**Computed maximum atomic spin moments in crystals that contain ruthenium**

Calculations with PW91 in VASP give the maximum atomic spin moments of the 14 crystals that contain ruthenium listed here. The geometries come from an earlier relaxation with PBE. The mean atomic mass follows from the formula alone and does not come from the calculations.

| crystal | structure | max. spin moment of an atom (μB) | mean atomic mass (u) |
|---|---|---|---|
| Sr2ZrRuO6 | I4/m | 1.399 | 46.35 |
| Sr2ZrRuO6 | P4/mmm | 1.086 | 46.35 |
| SrRuO3 | Imma | 1.311 | 47.34 |
| BaRuO3 | cubic perovskite | 1.197 | 57.28 |
| Ba2RuSnO6 | P4/mmm | 1.370 | 59.04 |
| Co11Ru | Pmm2 | 1.617 | 62.44 |
| Ba2RuO4 | I4/mmm | 0.233 | 62.82 |
| CoPtRu2Si4 | Pm | 0.359 | 71.06 |
| RuPbO3 | Imma | 0.954 | 71.25 |
| MnCo9PtRu | P3m1 | 2.804 | 73.46 |
| HfRuPb2O6 | C2/m | 1.366 | 79.00 |
| CoRu | Cmmm | 0.788 | 80.00 |
| MnNi3Pt3Ru | P4mm | 3.499 | 114.67 |
| CuAuPtRu | Pmm2 | 0.409 | 139.17 |

There is no obvious connection here between the maximum atomic spin moment and the mean atomic mass. Of the crystals in the table, MnNi3Pt3Ru has the largest maximum atomic spin moment at 3.499 μB, and Ba2RuO4 has the smallest, at 0.233 μB.